Results for crystals of space group I-42m: net spin moments per atom

Listed in the table are the net spin moments per atom of 6 crystals of space group I-42m, computed with r2SCAN using the GPAW 26.7.0 code. Keep in mind that a different method, PBE, was used to relax the crystal structures before these calculations were done. Unlike the other columns, the mean atomic mass needs no calculation of this kind, since it is fixed by the formula.

| crystal | net moment per atom (μB) | mean atomic mass (u) |
|---|---|---|
| Ga2FeSe4 | 0.000 | 73.03 |
| MnGa2Se4 | 0.000 | 72.90 |
| Cu2HgSnO4 | 0.043 | 63.80 |
| CoCu2SnS4 | 0.370 | 54.12 |
| FeCu2SnS4 | 0.498 | 53.74 |
| MnCu2SnS4 | 0.622 | 53.62 |

The mean atomic mass runs against the net spin moment per atom here. In most pairs of crystals, the one with the larger net spin moment per atom has the lower mean atomic mass. Taking the mean net spin moment per atom of the 3 crystals that contain sulfur gives 0.497 μB, and the same mean for all the others gives 0.014 μB.